Computed electron affinity and mean nearest-neighbour distance of films with (010) faces that contain sulfur

Here we have 6 films with (010) faces that contain sulfur, and the table gives their electron affinity and mean nearest-neighbour distance as we calculate them with PBEsol in the unnamed plane-wave code.

```
crystal             crystal structure    film  electron affinity (eV)  mean nearest-neighbour distance (Å)
Ag2GeTeS2(010)                   Imm2  17.8 Å                   4.806                                 2.37
ZnCd2Hg3Te3S3(010)                 Cm  13.0 Å                   4.765                                 2.50
Hg3SeS2(010)                       Cm   6.3 Å                   4.628                                 2.51
Ag2S3(010)                       Fdd2  12.3 Å                   4.017                                 2.22
PbSO3(010)                     P2_1/m  10.6 Å                   3.054                                 1.73
SrSO3(010)                     P2_1/m  13.1 Å                   2.016                                 1.74
```

If we compare any two crystals, the one with the larger electron affinity most often has the larger mean nearest-neighbour distance as well. Ag2GeTeS2(010) breaks this: its electron affinity is 4.806 eV against 4.628 eV for Hg3SeS2(010), so it has the larger electron affinity, yet its mean nearest-neighbour distance of 2.37 Å is smaller than the 2.51 Å of Hg3SeS2(010). Ag2GeTeS2(010) has the largest electron affinity in the table, 4.806 eV, and SrSO3(010) has the smallest, 2.016 eV.